The density and volume per atom shown in the table for 8 crystals of three elements are not measured but computed, using r2SCAN+D3(BJ)+SOC as implemented in the unnamed code. Unlike the other columns, the mean atomic mass is not computed from the calculations. It is fixed by the formula alone.

| crystal | mean atomic mass (u) | density (g/cm³) | volume per atom (Å³) |
|---|---|---|---|
| ScSiS3 (P-31m) | 33.8 | 2.6 | 21.21 |
| Al2RuMo5 (P-4m2) | 79.3 | 9.0 | 14.71 |
| Al2WMo5 (P-4m2) | 89.7 | 9.9 | 14.97 |
| InAlSb2 (Pmn2_1) | 96.3 | 5.1 | 31.63 |
| WSeS (C2/m) | 98.3 | 8.4 | 19.32 |
| Cd4Se3S (R3m) | 89.8 | 5.4 | 27.48 |
| LaRhSi (P2_13) | 90.0 | 7.0 | 21.43 |
| Ba2SrO3 (Cmcm) | 68.4 | 6.0 | 19.08 |

InAlSb2 stands out with a volume per atom of 31.63 Å³, the largest in the table, while the volume per atom of Al2RuMo5, at 14.71 Å³, is the smallest. A general trend links the two properties, in that a larger volume per atom usually comes with a lower density. Cd4Se3S and ScSiS3 run against this tendency. Cd4Se3S has the larger volume per atom (27.48 Å³ against 21.21 Å³), while its density of 5.4 g/cm³ is higher than the 2.6 g/cm³ of ScSiS3. Comparing Cd4Se3S with ScSiS3, we find that Cd4Se3S is denser even though its volume per atom is larger. Its atoms are simply heavier on average, at 89.8 u against 33.8 u, and since density is the mean atomic mass over the volume per atom, this difference in mass outweighs the difference in volume.